Below are mean nearest-neighbour distance and lattice parameter c for 9 crystals of space group I4mm that contain germanium. The values come from r2SCAN calculations run in GPAW.

| crystal | mean nearest-neighbour distance (Å) | c (Å) |
|---|---|---|
| Cu8SiGe3 | 2.4255 | 11.84 |
| Pt4SiGe3 | 2.4812 | 10.06 |
| Pd2Pt2SiGe3 | 2.4954 | 10.09 |
| ZrTiGe2O6 | 1.9425 | 9.14 |
| PdPt3SiGe3 | 2.4907 | 10.10 |
| Ni4Pd3SiGe4 | 2.4144 | 11.85 |
| SrPtGe3 | 2.6659 | 10.11 |
| Pd4SiGe3 | 2.5229 | 10.18 |
| Cu8Si3Ge | 2.3936 | 11.73 |

- Ni4Pd3SiGe4 has the largest lattice parameter c in the table, 11.85 Å. ZrTiGe2O6 has the smallest, 9.14 Å.
- In this table, lattice parameter c and mean nearest-neighbour distance show no clear relation.
- Averaged over the 4 crystals that contain platinum, the lattice parameter c comes to 10.09 Å. Over the others it comes to 10.95 Å.

These results say nothing about whether each crystal can be made. A few exist only on paper.